**Crystals that contain aluminium: minimum direct gaps**

Values: minimum direct gaps of 12 crystals that contain aluminium, obtained from BLYP+D3 calculations run in SIESTA. The geometries come from an earlier relaxation with PBEsol. The mean atomic mass is not a calculated result but follows from the formula.

| crystal | structure | mean atomic mass (u) | minimum direct gap (eV) |
|---|---|---|---|
| Ga3AlN4 | P3m1 | 37 | 2.521 |
| Al5In3N8 | Cm | 37 | 1.763 |
| AlInO3 | R3c | 38 | 2.569 |
| InAlN2 | P3m1 | 42 | 0.540 |
| Al5In3P8 | Cm | 45 | 1.778 |
| AlGaInP3 | Imm2 | 51 | 1.634 |
| Al3InAs3N | Cm | 54 | 0.706 |
| Ga3AlAs4 | Pm | 67 | 0.653 |
| Al5In3As8 | Cm | 67 | 1.072 |
| Al3GaSb4 | R3m | 80 | 0.624 |
| AlGa3Sb3As | R3m | 85 | 0.198 |
| Al5In3Sb8 | Cm | 91 | 0.807 |

The mean atomic mass mostly falls as the minimum direct gap rises: a larger minimum direct gap tends to come with a lower mean atomic mass. Al5In3As8 goes against this: its minimum direct gap is larger than that of InAlN2 (1.072 eV against 0.540 eV), yet its mean atomic mass is higher (67 u against 42 u).

Whether every crystal here can be made is not shown by such calculations, and some exist only on paper.